Below are 7 films with (110) faces that contain copper with their surface energy and mean nearest-neighbour distance. The values come from calculations with PET-OMAD-S, run in UPET.

| crystal | crystal structure | film | surface energy (J/m²) | mean nearest-neighbour distance (Å) |
|---|---|---|---|---|
| TiNbCu4(110) | Amm2 | 7.7 Å | 2.059 | 2.50 |
| Cu(110) | fcc | 3.8 Å | 2.007 | 2.42 |
| Ti2CuAu(110) | P4mm | 4.5 Å | 1.730 | 2.54 |
| Zr2CuOs(110) | P4/mmm | 9.2 Å | 1.662 | 2.70 |
| ZnCu(110) | CsCl type | 18.8 Å | 1.340 | 2.51 |
| Al3Cu2Ag(110) | P2/m | 4.8 Å | 0.944 | 2.41 |
| CuAu2Sn(110) | P4mm | 5.0 Å | 0.607 | 2.68 |

The mean nearest-neighbour distance is largest for Zr2CuOs(110) (2.70 Å) and smallest for Al3Cu2Ag(110) (2.41 Å). The surface energy and the mean nearest-neighbour distance show no clear relation in this table.